# Effective hole mass and minimum direct gap of crystals that contain tellurium

Using GPAW at the GLLB-SC level, the effective hole mass and minimum direct gap were computed for 14 crystals that contain tellurium, and the table below reports them. A prior relaxation with PBE provided the crystal structures on which these calculations are based. The mean atomic mass listed here is derived from the formula, not computed by the workflow.

| crystal | structure | mean atomic mass (u) | hole mass (mₑ) | minimum direct gap (eV) |
|---|---|---|---|---|
| Ge2Sn2Te3Se | Cm | 105.6 | 0.3 | 0.7 |
| K6ZnTe4 | P6_3mc | 73.7 | 1.1 | 3.8 |
| ZnBeCdTe3 | P3m1 | 94.9 | 0.3 | 1.8 |
| Zn2CdHgTe4 | Cm | 119.3 | 0.2 | 0.7 |
| MgZnCd2Te4 | Cm | 103.1 | 0.3 | 1.9 |
| Mg2CdHgTe4 | Cm | 109.0 | 0.3 | 1.8 |
| InTlTe2 | I4/mcm | 143.6 | 0.5 | 1.5 |
| Li2CuTeS3I | Cm | 53.5 | 0.7 | 2.3 |
| Cs2TeSe2 | Cmc2_1 | 110.3 | 2.3 | 1.8 |
| Zn3Te2Se | P6_3mc | 88.4 | 0.2 | 1.1 |
| Ge2Sb2Te3Se2 | Cm | 103.3 | 0.3 | 0.6 |
| Mg3Te2Se | P6_3mc | 67.8 | 0.7 | 3.9 |
| Li3TaTe4O12 | P1 | 45.2 | 3.0 | 5.0 |
| Zn3Te2S | I-4m2 | 80.6 | 0.2 | 1.8 |

- Among all entries, Li3TaTe4O12 shows the largest minimum direct gap and Ge2Sb2Te3Se2 the smallest minimum direct gap, with values of 5.0 eV and 0.6 eV respectively.
- For most pairs of crystals in the table, the one whose minimum direct gap is larger has the lower mean atomic mass.
- One exception is InTlTe2 compared with Ge2Sb2Te3Se2. Although the minimum direct gap of InTlTe2 is larger, at 1.5 eV against 0.6 eV, its mean atomic mass of 143.6 u is higher than the 103.3 u of Ge2Sb2Te3Se2.
- The comparison of Mg2CdHgTe4 with Zn3Te2Se gives another exception. Although the minimum direct gap of Mg2CdHgTe4 is larger at 1.8 eV, against 1.1 eV for Zn3Te2Se, its mean atomic mass of 109.0 u is higher than the 88.4 u found for Zn3Te2Se.